**The shear moduli of crystals of space group R-3m**

We calculated the shear moduli of 11 crystals of space group R-3m with PBEsol in GPAW 26.7.0, and the results are listed below. The mean atomic mass is included for reference and follows from the formula alone.

```json
[
  {"crystal": "Ca2AsBr", "shear modulus (GPa)": 21.10, "mean atomic mass (u)": 58.75},
  {"crystal": "Ta2WB6", "shear modulus (GPa)": 185.83, "mean atomic mass (u)": 67.84},
  {"crystal": "MnPt", "shear modulus (GPa)": 58.95, "mean atomic mass (u)": 125.01},
  {"crystal": "MgGeN2", "shear modulus (GPa)": 158.91, "mean atomic mass (u)": 31.24},
  {"crystal": "ScTaC2", "shear modulus (GPa)": 183.06, "mean atomic mass (u)": 62.48},
  {"crystal": "ScTi2B6", "shear modulus (GPa)": 252.65, "mean atomic mass (u)": 22.84},
  {"crystal": "MgPbN2", "shear modulus (GPa)": 95.71, "mean atomic mass (u)": 64.88},
  {"crystal": "MgSnN2", "shear modulus (GPa)": 125.54, "mean atomic mass (u)": 42.76},
  {"crystal": "ZrHfN2", "shear modulus (GPa)": 166.49, "mean atomic mass (u)": 74.43},
  {"crystal": "CdSnAs2", "shear modulus (GPa)": 29.85, "mean atomic mass (u)": 95.24},
  {"crystal": "AlCuSe2", "shear modulus (GPa)": 16.56, "mean atomic mass (u)": 62.12}
]
```

Of all the crystals in the table, ScTi2B6 has the highest shear modulus at 252.65 GPa, while AlCuSe2 has the lowest shear modulus at 16.56 GPa. We looked for a connection between the mean atomic mass and the shear modulus in these data, but there is no clear one. MgGeN2 158.91 GPa, MgSnN2 125.54 GPa, MgPbN2 95.71 GPa: along this series, where one element moves down its group, the shear modulus falls at every step.